Table of minimum direct gaps for crystals that contain hydrogen

The table lists the minimum direct gaps of 7 crystals that contain hydrogen, calculated with r2SCAN in Quantum ESPRESSO. A prior relaxation with r2SCAN+D3(BJ) provided the crystal structures for these calculations. Unlike the other columns, the mean atomic mass comes directly from the formula, not from the calculations.

```
crystal   structure  minimum direct gap (eV)  mean atomic mass (u)
HCl          Cmc2_1                    6.371                    18
MgH2O2        P-3m1                    5.318                    12
HBr          Cmc2_1                    5.128                    40
ScHO2        Cmc2_1                    5.076                    19
ScHO2          R-3m                    5.048                    19
PHF2     P2_12_12_1                    3.456                    17
SiH           P-3m1                    2.322                    15
```

No clear tendency links the mean atomic mass of these crystals to their minimum direct gap.